# Band gaps for a set of crystals that contain sodium

For 15 crystals that contain sodium, we calculated the band gaps using HSE06 as implemented in VASP, and the results are collected here. The crystal structures were relaxed beforehand with PBEsol. The mean atomic mass is set by the formula, not by the calculations.

```
crystal	band gap (eV)	mean atomic mass (u)
NaAlH4 (I4_1/a)	5.8	9.0
NaLiV2O6 (C2/c)	4.7	22.8
NaMnO2 (P-1)	3.9	27.5
NaCrS2 (R-3m)	2.5	34.8
NaZr2BiO6 (P4/mmm)	3.2	51.0
NaCuSe (P4/nmm)	1.3	55.2
KNaLi2Te2 (Pccm)	3.1	55.2
NaMgSb (P4/nmm)	1.6	56.4
NaHfCuN2 (P-4m2)	1.6	58.6
NaLi5Bi2 (P3m1)	1.0	59.5
Na3Bi (P6_3/mmc)	0.3	69.5
Na2CdSnSe4 (C2/m)	0.9	74.1
Na2Ag2TeSe (P4mm)	1.0	78.0
NaAl2AgTe4 (I-4)	2.4	86.9
KNaHgTe2 (P-4m2)	0.5	103.6
```

The band gap ranges from 0.3 eV for Na3Bi to 5.8 eV for NaAlH4. Crystals with a higher mean atomic mass tend to have a smaller band gap. An exception appears for NaAl2AgTe4 and NaLi5Bi2, where NaAl2AgTe4 has the higher mean atomic mass (86.9 u against 59.5 u) but a larger band gap (2.4 eV against 1.0 eV).